The mean nearest-neighbour distance and density of crystals of space group Pmm2

Using VASP and the PBEsol method, we computed the mean nearest-neighbour distance and density for 10 crystals of space group Pmm2, and the table gathers them in one place. The mean atomic mass in the table is not a result of the calculations. It follows directly from the chemical formula.

| crystal | mean atomic mass (u) | mean nearest-neighbour distance (Å) | density (g/cm³) |
|---|---|---|---|
| NbW3C2N2 | 87.06 | 2.181 | 14.002 |
| SrZr2PbO6 | 57.33 | 2.145 | 6.648 |
| Fe4TeSe3 | 73.49 | 2.444 | 7.944 |
| SnPbTeSe | 133.12 | 2.991 | 7.231 |
| SiC | 20.05 | 1.778 | 3.166 |
| ZnIn2SnSb4 | 112.60 | 2.727 | 5.678 |
| AlIn5As2P4 | 72.90 | 2.498 | 4.772 |
| Li2CdSiO4 | 27.30 | 1.885 | 4.871 |
| AlCu3 | 54.41 | 2.525 | 7.475 |
| Ga5SbAs6 | 76.66 | 2.474 | 5.240 |

As a rule of thumb, the mean nearest-neighbour distance follows the mean atomic mass here. A crystal whose mean atomic mass is higher mostly has a mean nearest-neighbour distance that is larger. The tendency does not hold everywhere. Compared with AlCu3, NbW3C2N2 has a higher mean atomic mass (87.06 u against 54.41 u) but a smaller mean nearest-neighbour distance (2.181 Å against 2.525 Å). Of all the crystals in the table, SnPbTeSe has the largest mean nearest-neighbour distance, at 2.991 Å, and SiC has the smallest, at 1.778 Å.